**Table of work function and net spin moment per atom for films that contain arsenic**

I calculated the work function and net spin moment per atom of 8 films that contain arsenic with LDA, using SIESTA 5.4.2, and the values are collected in the table below. All structures had been relaxed with PBE first, and I used them as they were.

```
crystal	crystal structure	film	work function (eV)	net moment per atom (μB)
Fe2As(100)	P4/nmm	3.7 Å	4.657	1.57
MnNiAs(110)	half-Heusler	10.0 Å	4.518	1.33
Mn3AsP2(100)	–	8 Å, As at the surface	4.927	1.08
Mn2AlAs(100)	P2_1	14.1 Å	4.309	0.99
SrFe2As2(101)	I4/mmm	7.5 Å	3.998	0.60
MnCoAs2(100)	Pmn2_1	3.4 Å	5.040	0.54
BaCo2As2(101)	I4/mmm	3.8 Å	4.279	0.35
CoAs(001)	Pnma	5.9 Å	4.995	0.00
```

Fe2As(100) comes out on top in net spin moment per atom at 1.57 μB, while CoAs(001) sits at the bottom with 0.00 μB. I looked for a trend between work function and net spin moment per atom, but the values look scattered.